## Computed minimum optical phonon frequency, elastic constant C33 and elastic constant C11 for crystals of three elements

The following table gives calculated minimum optical phonon frequency, elastic constant C33 and elastic constant C11 for 12 crystals of three elements. The calculations used r2SCAN and were carried out in the unnamed code.

```
crystal           min. optical phonon at Γ (cm⁻¹)  C33 (GPa)  C11 (GPa)
Nb2W2C3 (I4/mmm)                             93.5     549.49     651.62
GePb2C (P-4m2)                               46.6      76.23      75.54
Na3BiO4 (I-42m)                             137.2      53.92      52.85
Nb5WMo4 (P4/mmm)                             45.7     393.48     392.69
NbCo6W (P-6m2)                              121.3     537.96     487.43
Al2RhMo (P4/mmm)                             77.5     331.74     349.73
Si4Ge5Sn (I-4m2)                             58.4     134.84     160.68
Ta3Ru2W (P4/mmm)                             81.8     433.52     380.73
Ag3IBr2 (P-3m1)                              32.3      52.57      57.61
LaH2F (P6/mmm)                               61.0     233.58     107.68
ScInO3 (R32)                                161.8     248.97     308.08
Ti2AlRu (P4/mmm)                            171.5     192.55     238.99
```

The elastic constant C11 spans a range from 52.85 GPa for Na3BiO4 up to 651.62 GPa for Nb2W2C3. In most rows, a higher elastic constant C11 is paired with a higher elastic constant C33. Treat this as a tendency, not a rule. Nb5WMo4 and Ta3Ru2W go against this tendency. The elastic constant C11 of Nb5WMo4 (392.69 GPa) is higher than that of Ta3Ru2W (380.73 GPa), yet its elastic constant C33 (393.48 GPa) is lower than the elastic constant C33 of Ta3Ru2W (433.52 GPa).